## Computed minimum direct gap and effective electron mass, crystals of three elements

The table lists the minimum direct gap and effective electron mass of 9 crystals of three elements, calculated with AM05 in SIESTA 5.4.2.

```json
[
  {"crystal": "CdHgS2", "structure": "Cm", "minimum direct gap (eV)": 0.50, "electron mass (mₑ)": 0.06},
  {"crystal": "Mg3AsP", "structure": "Cmme", "minimum direct gap (eV)": 0.58, "electron mass (mₑ)": 0.11},
  {"crystal": "HfWO5", "structure": "I4mm", "minimum direct gap (eV)": 1.38, "electron mass (mₑ)": 0.41},
  {"crystal": "NaNF6", "structure": "Fm-3m", "minimum direct gap (eV)": 1.56, "electron mass (mₑ)": 1.36},
  {"crystal": "Ca3PCl3", "structure": "Pm-3m", "minimum direct gap (eV)": 1.77, "electron mass (mₑ)": 0.42},
  {"crystal": "Zn3Sn2O5", "structure": "Imm2", "minimum direct gap (eV)": 2.11, "electron mass (mₑ)": 0.53},
  {"crystal": "ScAgO2", "structure": "P6_3/mmc", "minimum direct gap (eV)": 2.59, "electron mass (mₑ)": 0.57},
  {"crystal": "La5AlO9", "structure": "P3m1", "minimum direct gap (eV)": 2.70, "electron mass (mₑ)": 0.91},
  {"crystal": "Rb2HgF4", "structure": "I4/mmm", "minimum direct gap (eV)": 3.65, "electron mass (mₑ)": 0.62}
]
```

At 3.65 eV, the minimum direct gap of Rb2HgF4 is the largest. At 0.50 eV, that of CdHgS2 is the smallest. Crystals with a larger minimum direct gap mostly have a larger effective electron mass. ScAgO2 breaks this tendency: its minimum direct gap is larger than that of NaNF6 (2.59 eV against 1.56 eV), yet its effective electron mass is smaller (0.57 mₑ against 1.36 mₑ).